### Density of states near the Fermi level, substitution energy and distance to the site's neighbours calculated for antimony-doped crystals

For 16 antimony-doped crystals we calculated the density of states near the Fermi level, substitution energy and distance to the site's neighbours with r2SCAN+rVV10, using the unnamed code. The results are collected in the table below.

```
crystal	crystal structure	defect	DOS within 0.4 eV of the Fermi level (states/eV per atom)	substitution energy (eV)	mean distance to neighbours (Å)
Ge3Bi2Te6	R3m	Sb-doped, cell of 33 atoms	0.172	0.4	3.14
CoSi2	fluorite	Sb-doped, cell of 24 atoms	0.204	4.2	2.65
Li7Pb2	Cmmm	Sb-doped, cell of 36 atoms	0.208	-1.2	3.09
Hf2Te3Se	P3m1	Sb-doped, cell of 24 atoms	0.281	1.5	2.82
TaW3Te4Se4	P3m1	Sb-doped, cell of 36 atoms	0.377	1.3	2.76
NbWS4	P-6m2	Sb-doped, cell of 24 atoms	0.221	5.1	2.59
MnCo2Si	Heusler	Sb-doped, cell of 32 atoms	0.285	1.7	2.51
CoSn2	I4/mcm	Sb-doped, cell of 24 atoms	0.476	0.2	3.13
HfNbS4	P-3m1	Sb-doped, cell of 24 atoms	0.232	2.7	2.61
Sc2BiP	P6_3/mmc	Sb-doped, cell of 32 atoms	0.414	-0.5	2.94
NiSi2	fluorite	Sb-doped, cell of 24 atoms	0.297	2.0	2.46
Ti2Te2C	I4/mmm	Sb-doped, cell of 25 atoms	0.635	1.0	2.83
TaSe2	R3m	Sb-doped, cell of 24 atoms	0.539	2.3	2.80
Ir5Sn7	I4mm	Sb-doped, cell of 36 atoms	0.327	0.1	2.99
TaWSe2S2	P3m1	Sb-doped, cell of 24 atoms	0.542	2.3	2.76
HfNi2Si2	I4/mmm	Sb-doped, cell of 25 atoms	0.467	2.0	2.45
```

Values of the density of states near the Fermi level range from 0.172 states/eV per atom for Sb-doped Ge3Bi2Te6 to 0.635 states/eV per atom for Sb-doped Ti2Te2C. The density of states near the Fermi level gives no useful indication of the substitution energy for the crystals listed here. Crystals that contain tantalum, of which there are 3, show a mean density of states near the Fermi level of 0.486 states/eV per atom, against 0.325 states/eV per atom for the rest of the table. A similar density of states near the Fermi level does not imply a similar substitution energy: Sb-doped CoSi2 and Sb-doped Li7Pb2, at 0.204 states/eV per atom and 0.208 states/eV per atom, have substitution energies of 4.2 eV and -1.2 eV respectively.

All defects are treated in the neutral charge state, with the elemental phases as the reservoirs for added or removed atoms.